I calculated maximum atomic spin moment, mean nearest-neighbour distance and density for 10 crystals that contain cobalt with rev-vdW-DF2, using VASP 6.6.1. The results are collected in the table below. I did not calculate the mean atomic mass. It is taken from the formula of each crystal.

| crystal | structure | max. spin moment of an atom (μB) | mean nearest-neighbour distance (Å) | mean atomic mass (u) | density (g/cm³) |
|---|---|---|---|---|---|
| CoBi2Te4 | R-3m | 0.8 | 2.8884 | 141.0 | 8.1 |
| TlCo2S2 | I4/mmm | 0.8 | 2.4209 | 77.3 | 7.3 |
| CoSb2Te4 | R-3m | 0.6 | 2.8398 | 116.1 | 7.0 |
| BeCo | CsCl type | 0.4 | 2.2341 | 34.0 | 6.6 |
| CoSnO3 | R-3 | 2.5 | 2.0439 | 45.1 | 6.5 |
| Co2PBr | P3m1 | 1.5 | 2.2273 | 57.2 | 5.3 |
| CoNi2BrCl5 | Cm | 2.5 | 2.4024 | 48.2 | 3.9 |
| LiCoPO4 | Pnma | 2.6 | 1.6797 | 23.0 | 3.9 |
| FeCoP2S6 | C2 | 3.0 | 2.1138 | 36.9 | 3.4 |
| LiCoPO4 | I-4 | 2.6 | 1.6760 | 23.0 | 3.2 |

On the whole, a larger maximum atomic spin moment goes with a lower density in this table. CoBi2Te4 and BeCo are an exception. CoBi2Te4 has the larger maximum atomic spin moment (0.8 μB against 0.4 μB). Yet its density is higher, at 8.1 g/cm³ against 6.6 g/cm³. Among the entries, 3 crystals contain oxygen. Their mean maximum atomic spin moment comes to 2.6 μB, while the remaining crystals give 1.4 μB. I find the largest maximum atomic spin moment for FeCoP2S6 (3.0 μB) and the smallest for BeCo (0.4 μB).